### Crystals that contain tin compared by density and Young's modulus

The table below lists the density and Young's modulus of 15 crystals that contain tin, as calculated with PBEsol in the unnamed plane-wave code. While the other quantities are calculated, the mean atomic mass is fixed by the chemical formula.

```
crystal      structure  density (g/cm³)  Young's modulus (GPa)  mean atomic mass (u)
Si4SnC5          I-4m2            4.270                    369                  29.1
Mg2SiSnN4         P2_1            4.295                    198                  31.4
Si3GeSn4O16       Immm            6.061                    311                  37.0
MgZnSn2O6           R3            6.172                    168                  42.3
MoSnO4            Cmmm            6.530                    232                  46.4
Si5Sn2C           Cmm2            4.011                    112                  48.7
WSn3O8            Immm            7.538                    209                  55.7
Si2Sn             Imma            3.990                     95                  58.3
SrSn2PbO6       P4/mmm            7.762                    228                  62.8
SrCdSnH2          P3m1            5.790                     69                  64.2
SiGe3Sn2          Imm2            5.172                     92                  80.6
FeSn         CsCl type            9.885                    137                  87.3
Sn3PbSe2S2      P4/mmm            6.385                     79                  98.2
AgPdSnSb          P3m1            8.818                     72                 113.7
InCuAu2Sn2        Immm           11.304                     53                 135.0
```

The highest Young's modulus in the table belongs to Si4SnC5 (369 GPa), the lowest to InCuAu2Sn2 (53 GPa). For most pairs of crystals in the table, the one with the higher mean atomic mass has the lower Young's modulus. MoSnO4 and Mg2SiSnN4 illustrate that the relation is not strict: MoSnO4 has the higher mean atomic mass of the two (46.4 u against 31.4 u), yet the higher Young's modulus (232 GPa against 198 GPa). Separating the 5 crystals that contain oxygen from the others gives mean Young's modulus values of 230 GPa and 128 GPa respectively. Calculations of this kind do not establish whether all of these crystals can be made, and some of them exist only on paper.